# Point defects in crystals that contain nitrogen and their calculated change in volume per atom and distance to the site's neighbours

The following table reports the change in volume per atom and distance to the site's neighbours of 19 point defects in crystals that contain nitrogen. All values were computed at the PBEsol level with VASP.

```json
[
  {"crystal": "ZrAlMoN3", "crystal structure": "I4mm", "defect": "16.7% S", "change in volume (%)": 8.402, "mean distance to neighbours (Å)": 2.303},
  {"crystal": "HfTi3N4", "crystal structure": "Pmmm", "defect": "12.5% P", "change in volume (%)": 7.652, "mean distance to neighbours (Å)": 2.370},
  {"crystal": "BeSiN2", "crystal structure": "I-42d", "defect": "S-doped, cell of 32 atoms", "change in volume (%)": 4.159, "mean distance to neighbours (Å)": 2.067},
  {"crystal": "ZnSiN2", "crystal structure": "R3m", "defect": "Se-doped, −1.2% biaxial strain in the (0001) plane, cell of 28 atoms", "change in volume (%)": 2.755, "mean distance to neighbours (Å)": 2.227},
  {"crystal": "ZrTiN2", "crystal structure": "P3m1", "defect": "16.7% C", "change in volume (%)": 1.152, "mean distance to neighbours (Å)": 2.154},
  {"crystal": "ScN", "crystal structure": "rock salt", "defect": "25% Zr", "change in volume (%)": 1.133, "mean distance to neighbours (Å)": 2.245},
  {"crystal": "GaAlN2", "crystal structure": "Cm", "defect": "C-doped, cell of 24 atoms", "change in volume (%)": 1.116, "mean distance to neighbours (Å)": 1.954},
  {"crystal": "Hf2TiN3", "crystal structure": "I4/mmm", "defect": "Sn-doped, cell of 30 atoms", "change in volume (%)": 0.868, "mean distance to neighbours (Å)": 2.204},
  {"crystal": "SiGe2Sn3N8", "crystal structure": "C2/m", "defect": "Sb-doped, cell of 28 atoms", "change in volume (%)": 0.804, "mean distance to neighbours (Å)": 2.105},
  {"crystal": "AlGa2N3", "crystal structure": "P3m1", "defect": "C-doped, +4.5% biaxial strain in the (0001) plane, cell of 24 atoms", "change in volume (%)": 0.480, "mean distance to neighbours (Å)": 1.994},
  {"crystal": "HfTi7N8", "crystal structure": "C2/m", "defect": "12.5% O", "change in volume (%)": 0.331, "mean distance to neighbours (Å)": 2.212},
  {"crystal": "Ta3W3N4", "crystal structure": "P4mm", "defect": "12.5% O", "change in volume (%)": 0.215, "mean distance to neighbours (Å)": 2.211},
  {"crystal": "ScInN2", "crystal structure": "I4_1/amd", "defect": "12.5% Cd", "change in volume (%)": 0.169, "mean distance to neighbours (Å)": 2.359},
  {"crystal": "Fe3N", "crystal structure": "P6_322", "defect": "25% C", "change in volume (%)": 0.024, "mean distance to neighbours (Å)": 1.890},
  {"crystal": "AlIn2N3", "crystal structure": "Cm", "defect": "25% Si", "change in volume (%)": -0.234, "mean distance to neighbours (Å)": 1.825},
  {"crystal": "Zr2N", "crystal structure": "rutile", "defect": "25% O", "change in volume (%)": -0.303, "mean distance to neighbours (Å)": 2.270},
  {"crystal": "Sc2AlIn3N6", "crystal structure": "Pm", "defect": "Ga-doped, cell of 24 atoms", "change in volume (%)": -0.638, "mean distance to neighbours (Å)": 2.296},
  {"crystal": "Ga4As3N", "crystal structure": "P-43m", "defect": "P-doped, cell of 32 atoms", "change in volume (%)": -0.754, "mean distance to neighbours (Å)": 2.354},
  {"crystal": "Al2PN", "crystal structure": "R3m", "defect": "7.14% Si", "change in volume (%)": -1.209, "mean distance to neighbours (Å)": 1.809}
]
```

Of all entries, HfTi3N4 with 12.5% P shows the largest distance to the site's neighbours, 2.370 Å, and Al2PN with 7.14% Si the smallest, 1.809 Å. Within this set, the change in volume per atom does not vary in any consistent way with the distance to the site's neighbours.